We calculated the electron affinity, ionisation energy and band gap of 6 films that contain silicon with PBE+D3(BJ) in Quantum ESPRESSO 7.5, and the table summarizes the results. The crystal structures had been relaxed with PBE before these calculations.

| crystal | crystal structure | film | electron affinity (eV) | ionisation energy (eV) | band gap (eV) |
|---|---|---|---|---|---|
| Si3PbC4(11-20) | P3m1 | 8.1 Å | 3.9 | 4.199 | 0.265 |
| Si2SO3(100) | – | 8 Å, S at the surface | 3.7 | 4.392 | 0.717 |
| MgSiN2(11-20) | R3m | 9.3 Å | 3.2 | 4.763 | 1.585 |
| SiC(110) | zinc blende | 4.6 Å, H-capped | 2.5 | 5.238 | 2.720 |
| SiGeO4(100) | P-42_1m | 8.7 Å | 5.5 | 8.339 | 2.805 |
| SiO2(100) | – | 8 Å, O at the surface | 4.0 | 8.614 | 4.600 |

Here the ionisation energy and the band gap put the crystals in precisely the same order. Looking at the ionisation energy column, the largest value is 8.614 eV for SiO2(100) and the smallest is 4.199 eV for Si3PbC4(11-20).